The table lists the band gap and electron affinity of 8 films with (110) faces, calculated with RPBE+D3 in GPAW. The geometries used here were relaxed with PBEsol in a separate step.

| crystal | crystal structure | film | band gap (eV) | electron affinity (eV) |
|---|---|---|---|---|
| Rb3I2Br(110) | P4/mmm | 12.1 Å | 3.5 | 1.5 |
| BaTe(110) | rock salt | 19.7 Å | 1.3 | 2.5 |
| MgO(110) | rock salt | 4.5 Å | 1.4 | 2.9 |
| SiO2(110) | I-42d | 7.1 Å | 4.2 | 3.5 |
| In2SbP(110) | – | 8 Å, Sb at the surface | 0.6 | 3.6 |
| InP(110) | – | 8 Å, P at the surface | 1.4 | 3.8 |
| AlSb(110) | zinc blende | 10.9 Å | 0.5 | 4.0 |
| InAs(110) | zinc blende | 6.5 Å | 0.4 | 4.3 |

The electron affinity and the band gap tend to move in opposite directions: where the electron affinity is larger, the band gap is usually smaller. SiO2(110) and BaTe(110) break the pattern. SiO2(110) has the larger electron affinity, 3.5 eV to 2.5 eV, but its band gap is larger, 4.2 eV to 1.3 eV. The 3 crystals that contain indium have a mean band gap of 0.8 eV, the others one of 2.2 eV.